For 11 aluminium-doped crystals we ran PBEsol calculations in VASP. The table shows the resulting substitution energy and change in volume per atom.

```
crystal	crystal structure	defect	substitution energy (eV)	change in volume (%)
LaB6	Pm-3m	Al-doped, cell of 28 atoms	3.80	5.6
CoNiSi2	Pmmm	Al-doped, −3.6% biaxial strain in the (100) plane, cell of 32 atoms	2.43	3.6
Ti3TaSi4	Pmmm	Al-doped, cell of 32 atoms	0.39	0.3
WSi2	Immm	Al-doped, −0.5% biaxial strain in the (100) plane, cell of 27 atoms	0.31	0.3
NbSiC2	R3m	Al-doped, cell of 28 atoms	-0.14	1.0
In4Sb3As	P3m1	Al-doped, cell of 32 atoms	-0.17	-1.1
Au	fcc	Al-doped, cell of 27 atoms	-1.29	-0.3
ZnGa2O4	spinel	Al-doped, cell of 28 atoms	-1.49	0.6
Mg4ZnCdO6	P-3m1	Al-doped, cell of 48 atoms	-2.13	0.4
Cr2CdO4	spinel	Al-doped, cell of 28 atoms	-2.45	-3.2
Sc3InN4	Cmmm	Al-doped, cell of 32 atoms	-2.54	-2.1
```

On the whole, a higher substitution energy goes with a larger change in volume per atom in this table. Expect some exceptions. Compare Al-doped In4Sb3As with Al-doped Mg4ZnCdO6: Al-doped In4Sb3As has a higher substitution energy (-0.17 eV versus -2.13 eV), and still its change in volume per atom of -1.1 % is smaller than the 0.4 % of Al-doped Mg4ZnCdO6. A further counterexample: Al-doped Ti3TaSi4 has a higher substitution energy than Al-doped ZnGa2O4 (0.39 eV and -1.49 eV), yet the change in volume per atom of Al-doped Ti3TaSi4 is smaller, at 0.3 % against 0.6 % for Al-doped ZnGa2O4.